For 12 zinc-doped crystals that contain oxygen, the maximum gap near the Fermi level and maximum atomic spin moment were calculated in VASP at the PBEsol level and are listed below.

| crystal | crystal structure | defect | max. gap near the Fermi level (eV) | max. spin moment of an atom (μB) |
|---|---|---|---|---|
| Li4CrMoO8 | Amm2 | Zn-doped, cell of 28 atoms | 2.4 | 0.85 |
| Sr2NiWO6 | I4/m | Zn-doped, cell of 40 atoms | 0.8 | 1.57 |
| AlCuO2 | P6_3/mmc | Zn-doped, cell of 32 atoms | 1.2 | 0.18 |
| YAlGaInO6 | R3 | Zn-doped, cell of 40 atoms | 2.9 | 0.10 |
| MgAl2O4 | Cmcm | Zn-doped, cell of 70 atoms | 4.9 | 0.21 |
| NiCO3 | R-3c | Zn-doped, cell of 40 atoms | 1.4 | 1.53 |
| LiO | P6_3/mmc | Zn-doped, cell of 72 atoms | 1.3 | 0.06 |
| ScAlIn2O6 | R3 | Zn-doped, cell of 40 atoms | 2.5 | 0.10 |
| AlGa2InO6 | R3 | Zn-doped, cell of 40 atoms | 2.7 | 0.08 |
| AlGaO3 | Cm | Zn-doped, cell of 30 atoms | 3.1 | 0.11 |
| Li7TaO6 | R3 | Zn-doped, cell of 28 atoms | 3.2 | 0.20 |
| LiNbO3 | R3c | Zn-doped, cell of 40 atoms | 2.8 | 0.50 |

Maximum gap near the Fermi level ranges from 0.8 eV for Zn-doped Sr2NiWO6 up to 4.9 eV for Zn-doped MgAl2O4. In this set, knowing the maximum atomic spin moment of a crystal says little about its maximum gap near the Fermi level.